The mean nearest-neighbour distance and formation energy in this table belong to 8 crystals of space group F-43m and result from calculations with MS-B86bl in VASP 6.6.1.

| crystal | mean nearest-neighbour distance (Å) | formation energy (eV/atom) |
|---|---|---|
| Cu6SiO8 | 1.832 | -0.50 |
| SiGe6O8 | 1.834 | -1.35 |
| SiSn6O8 | 1.957 | -1.44 |
| SiPb6O8 | 2.019 | -1.31 |
| ZrZnNi4 | 2.501 | -0.42 |
| ZrNi4Sn | 2.561 | -0.42 |
| HfTaAl4 | 2.740 | -0.29 |
| HfTiAl4 | 2.758 | -0.38 |

In general, a larger mean nearest-neighbour distance goes with a higher formation energy in this table. SiSn6O8 and Cu6SiO8 go against the tendency. The mean nearest-neighbour distance of SiSn6O8 is larger (1.957 Å, compared with 1.832 Å), and still its formation energy is lower: -1.44 eV/atom compared with -0.50 eV/atom. Down one group, the mean nearest-neighbour distance rises steadily: SiGe6O8 1.834 Å, SiSn6O8 1.957 Å, SiPb6O8 2.019 Å.